## Calculated Young's modulus and maximum zone-centre phonon frequency without LO shift for crystals that contain nitrogen

For 12 crystals that contain nitrogen we computed the Young's modulus and maximum zone-centre phonon frequency without LO shift with PBE in CP2K, and the results are collected in the table.

| crystal | Young's modulus (GPa) | max. phonon at Γ, no LO shift (cm⁻¹) |
|---|---|---|
| AlN (wurtzite) | 302.6 | 706.88 |
| AlInSbN (Pmm2) | 65.7 | 697.50 |
| Ta2NbN3 (P-6) | 444.3 | 663.79 |
| ZrN (NiAs type) | 364.9 | 634.18 |
| MoN (NiAs type) | 320.5 | 553.28 |
| InN (wurtzite) | 137.4 | 538.04 |
| LaIn2N3 (P-3m1) | 147.0 | 506.06 |
| ScN (P6_3/mmc) | 183.8 | 499.71 |
| KLiPbN2 (P-4m2) | 47.5 | 444.35 |
| Al2InAs2N (I-4m2) | 92.0 | 423.69 |
| InN (rock salt) | 232.1 | 242.10 |
| GaN (rock salt) | 335.2 | 182.68 |

The maximum zone-centre phonon frequency without LO shift spans the range from 182.68 cm⁻¹ for GaN to 706.88 cm⁻¹ for AlN. We looked for a trend between the maximum zone-centre phonon frequency without LO shift and the Young's modulus here and found none worth stating. The maximum zone-centre phonon frequency without LO shift of AlN (706.88 cm⁻¹) is very close to that of AlInSbN (697.50 cm⁻¹), while the Young's modulus is clearly different: 302.6 GPa for AlN and 65.7 GPa for AlInSbN.